### Calculated values: distance to the site's neighbours, change in volume per atom and maximum gap near the Fermi level of point defects in crystals that contain indium

Listed here are 20 point defects in crystals that contain indium together with their distance to the site's neighbours, change in volume per atom and maximum gap near the Fermi level. All values were obtained from PBEsol calculations carried out in GPAW.

| crystal | crystal structure | defect | mean distance to neighbours (Å) | change in volume (%) | max. gap near the Fermi level (eV) |
|---|---|---|---|---|---|
| SrInAs | P3m1 | 16.7% Na | 3.04 | -1.735 | 0.25 |
| AlIn3As2P2 | Cmm2 | Sn-doped, cell of 32 atoms | 2.69 | 1.446 | 0.28 |
| MgIn2S4 | spinel | As-doped, cell of 28 atoms | 2.67 | 1.059 | 0.94 |
| AlInAs2 | R3m | Se-doped, cell of 32 atoms | 2.66 | 0.860 | 0.27 |
| AlInCu2O4 | C2/m | 25% Cl | 2.64 | 19.397 | 0.21 |
| Al2In2AsP3 | Pm | Se-doped, cell of 32 atoms | 2.62 | 0.423 | 1.05 |
| AlIn2AsP2 | I-4m2 | S-doped, cell of 30 atoms | 2.60 | -0.305 | 0.88 |
| YInN2 | R-3m | S-doped, cell of 28 atoms | 2.59 | 3.819 | 1.71 |
| Al2In3As2P3 | Cm | 16.7% Si | 2.55 | 0.640 | 0.77 |
| AlInAsP | R3m | Hg-doped, cell of 28 atoms | 2.54 | -0.154 | 1.05 |
| Al3In2As5 | Imm2 | 10% Ge | 2.54 | 0.257 | 0.36 |
| GaInAs2 | P-4m2 | Ti-doped, cell of 32 atoms | 2.50 | 0.317 | 0.28 |
| Ga2InAs3 | I-4m2 | Ti-doped, cell of 30 atoms | 2.48 | -1.040 | 0.57 |
| LiIn2CuSe4 | I-4 | 25% Ti | 2.46 | -1.796 | 0.75 |
| AlInTeC | R3m | 14.3% As | 2.43 | -2.310 | 0.57 |
| In2CdS4 | Ama2 | Ge-doped, cell of 28 atoms | 2.39 | -0.283 | 0.56 |
| ScInN2 | I4_1/amd | 25% Cd | 2.35 | 0.222 | 1.10 |
| AlGaIn2As4 | I-4 | Be-doped, cell of 32 atoms | 2.28 | -1.851 | 0.47 |
| Y2ScInO6 | R3 | 25% Zn | 2.16 | -2.964 | 3.62 |
| Sc3InN4 | Pmmm | Al-doped, cell of 32 atoms | 2.16 | -2.159 | 0.58 |

There is a general tendency for the distance to the site's neighbours to be larger when the change in volume per atom is larger. Compared with SrInAs with 16.7% Na, Al2In3As2P3 with 16.7% Si has a larger change in volume per atom (0.640 % versus -1.735 %) but a smaller distance to the site's neighbours (2.55 Å versus 3.04 Å), contrary to the general pattern. A further exception is Ti-doped GaInAs2, whose change in volume per atom of 0.317 % is larger than the -0.305 % of S-doped AlIn2AsP2, yet whose distance to the site's neighbours of 2.50 Å is smaller than that of S-doped AlIn2AsP2 (2.60 Å). For the 3 crystals that contain scandium, the mean distance to the site's neighbours comes to 2.22 Å, whereas the other crystals average 2.57 Å.